Point defects in crystals that contain antimony, calculated maximum shift of a host atom and outward shift of the neighbours

The table below lists the maximum shift of a host atom and outward shift of the neighbours of 8 point defects in crystals that contain antimony, calculated with PET-OMat-S in UPET.

```
crystal     crystal structure                                                                                            defect  max. shift of a host atom (Å)  mean outward shift of neighbours (Å)
In5Sb2As2P                 Cm                                                        As vacancy (site 2 of 2), cell of 29 atoms                          0.858                                 -0.16
GaInSb2                 P-4m2                                                                      Sb vacancy, cell of 31 atoms                          0.703                                 -0.04
AlSb                   Cmc2_1                           Sb vacancy, +1.2% biaxial strain in the (11-20) plane, cell of 31 atoms                          0.599                                 -0.18
B3Sb2P                   P3m1  P-on-B antisite (next to 3 P and 1 Sb), +1% biaxial strain in the (0001) plane, cell of 54 atoms                          0.320                                  0.27
GaSb              zinc blende                                                                      Sb vacancy, cell of 31 atoms                          0.285                                 -0.28
In2SbP                    R3m                                         P-on-In antisite (next to 3 P and 1 Sb), cell of 28 atoms                          0.237                                 -0.11
Ga3In2Sb5                 R3m                                                 Ga-on-Sb antisite (site 1 of 5), cell of 30 atoms                          0.179                                 -0.15
KNaNbSbO6               F-43m                                                                      Na vacancy, cell of 39 atoms                          0.057                                  0.06
```

Of the crystals in the table, the P-on-B antisite in B3Sb2P had the largest outward shift of the neighbours (0.27 Å) and the Sb vacancy in GaSb the smallest outward shift of the neighbours (-0.28 Å). No clear trend linked the outward shift of the neighbours to the maximum shift of a host atom in this set of crystals.